Each of the 13 crystals that contain nitrogen in the table has its elastic constant C33 and elastic constant C13 listed, as calculated with revPBE in SIESTA.

```
crystal          C33 (GPa)  C13 (GPa)
Al3P2N (P3m1)          217         49
ZnSiN2 (P3m1)          342         67
YIn2N3 (P-3m1)         280         70
YSc2N3 (P-3m1)         370         74
ScInN2 (R-3m)          330         80
Al2PN (P-4m2)          152         85
YAlN2 (P3m1)           205        100
Zr4HfN5 (I4/m)         501        104
ZrHfN2 (P4/mmm)        514        108
AlMoN2 (P-3m1)         694        122
TiMoN2 (P-3m1)         726        161
WMoN2 (P3m1)           620        236
RuMoN2 (P-3m1)         617        246
```

There is a tendency for the elastic constant C13 to be higher in crystals whose elastic constant C33 is higher. Compare ZnSiN2 with Al2PN. With 342 GPa, ZnSiN2 has a higher elastic constant C33 than Al2PN (152 GPa), and still its elastic constant C13 of 67 GPa is lower than that of Al2PN, which is 85 GPa. We find a further exception in YSc2N3 and YAlN2. Here YSc2N3 has the higher elastic constant C33, 370 GPa versus 205 GPa, while its elastic constant C13 of 74 GPa is lower than the value of 100 GPa for YAlN2. The highest elastic constant C13 in the table belongs to RuMoN2, at 246 GPa. At the other end is Al3P2N, with 49 GPa. A mean elastic constant C13 of 191 GPa holds for the 4 crystals that contain molybdenum, compared with 82 GPa for the others.